This table gives computed mean nearest-neighbour distance, surface energy and work function for 6 films with (010) faces. The calculations used r2SCAN+D3(BJ) as implemented in the unnamed code.

| crystal | crystal structure | film | mean nearest-neighbour distance (Å) | surface energy (J/m²) | work function (eV) |
|---|---|---|---|---|---|
| Nb2As3P(010) | Cm | 10.0 Å | 2.53 | 2.0 | 4.49 |
| ZrTiSi2(010) | Pmn2_1 | 20.1 Å | 2.51 | 2.9 | 2.51 |
| TiSi2(010) | Fddd | 10.2 Å | 2.49 | 2.4 | 4.68 |
| ZnP2(010) | Pna2_1 | 5.1 Å | 2.21 | 1.2 | 4.99 |
| HfTaNbC3(010) | Imm2 | 9.0 Å | 2.17 | 2.0 | 3.40 |
| Sc4AlGaN6(010) | C2/m | 4.6 Å | 2.09 | 3.5 | 3.05 |

A higher surface energy usually goes with a smaller work function in this set. TiSi2(010) and HfTaNbC3(010) form an exception. TiSi2(010) leads in surface energy, with 2.4 J/m² against 2.0 J/m². Its work function is larger nonetheless, with 4.68 eV against 3.40 eV. The work function spans from 2.51 eV for ZrTiSi2(010) to 4.99 eV for ZnP2(010).